For 13 hydrogen interstitials, the maximum shift of a host atom, defect formation energy and maximum gap near the Fermi level given here were computed at the PBEsol level using VASP.

| crystal | crystal structure | defect | max. shift of a host atom (Å) | defect formation energy (eV) | max. gap near the Fermi level (eV) |
|---|---|---|---|---|---|
| AlBiO3 | R3c | H interstitial, cell of 41 atoms | 0.2 | 2.1 | 2.335 |
| Si5SnC6 | P3m1 | H interstitial, cell of 49 atoms | 0.2 | 1.9 | 1.032 |
| MgO | wurtzite | H interstitial, cell of 49 atoms | 0.8 | 2.5 | 3.264 |
| SrF2 | fluorite | H interstitial, cell of 25 atoms | 0.0 | 2.4 | 3.000 |
| PtO2 | Pnnm | H interstitial, cell of 25 atoms | 0.1 | −0.3 | 0.528 |
| Li3Sb | Fm-3m | H interstitial, cell of 33 atoms | 0.4 | 1.1 | 0.246 |
| Hf3Ge3N8 | R3 | H interstitial, cell of 29 atoms | 0.2 | 0.5 | 1.286 |
| K3NaS2O8 | P-3m1 | H interstitial, cell of 29 atoms | 1.0 | 2.3 | 2.029 |
| HfSi4GeN8 | I-4 | H interstitial, cell of 29 atoms | 0.3 | 1.3 | 1.441 |
| Si3N4 | P6_3/m | H interstitial, cell of 29 atoms | 0.2 | 3.6 | 3.940 |
| ScAlCO | P6_3mc | H interstitial, cell of 33 atoms | 0.1 | 0.9 | 0.913 |
| AlF3 | ReO3 type | H interstitial, cell of 33 atoms | 0.0 | 2.5 | 4.072 |
| AlGa2P3 | Imm2 | H interstitial, cell of 31 atoms | 0.7 | 1.8 | 1.270 |

A higher defect formation energy usually goes with a larger maximum gap near the Fermi level in this table. A case that does not fit is the comparison of the H interstitial in Si5SnC6 (defect formation energy 1.9 eV, maximum gap near the Fermi level 1.032 eV) with the H interstitial in Hf3Ge3N8 (defect formation energy 0.5 eV, maximum gap near the Fermi level 1.286 eV), where the higher defect formation energy is accompanied by a smaller maximum gap near the Fermi level. The maximum gap near the Fermi level is largest for the H interstitial in AlF3 and smallest for the H interstitial in Li3Sb, with values of 4.072 eV and 0.246 eV respectively. The energies listed are those of neutral defects, taking the pure elements as the source and sink of the exchanged atoms.